Calculated band gap and effective hole mass of crystals that contain tin

The table lists the band gap and effective hole mass of 6 crystals that contain tin, as calculated with PBE+D3(BJ) in SIESTA 5.4.2. Before the values were calculated, the structures were relaxed with PBE. The mean atomic mass in the table is not a result of the calculations but follows from the formula.

| crystal | structure | mean atomic mass (u) | band gap (eV) | hole mass (mₑ) |
|---|---|---|---|---|
| Si4SnC5 | Imm2 | 29 | 0.870 | 0.58 |
| Zn2GeSnN4 | Pc | 47 | 0.958 | 0.31 |
| Si2Ge3SnN8 | R-3m | 36 | 1.185 | 0.68 |
| SiSnC2 | P3m1 | 43 | 1.209 | 0.45 |
| SnSiO4 | Pmmm | 35 | 1.254 | 1.76 |
| SnSiO4 | I4_1md | 35 | 1.925 | 1.45 |

The band gap ranges from 0.870 eV for Si4SnC5 to 1.925 eV for SnSiO4 (I4_1md). A tendency is seen for the effective hole mass to rise with the band gap: a larger band gap mostly goes with a larger effective hole mass. Against the trend, a larger band gap is found for Zn2GeSnN4 than for Si4SnC5 (0.958 eV and 0.870 eV), whereas the effective hole mass of Zn2GeSnN4 is smaller: 0.31 mₑ, compared with 0.58 mₑ.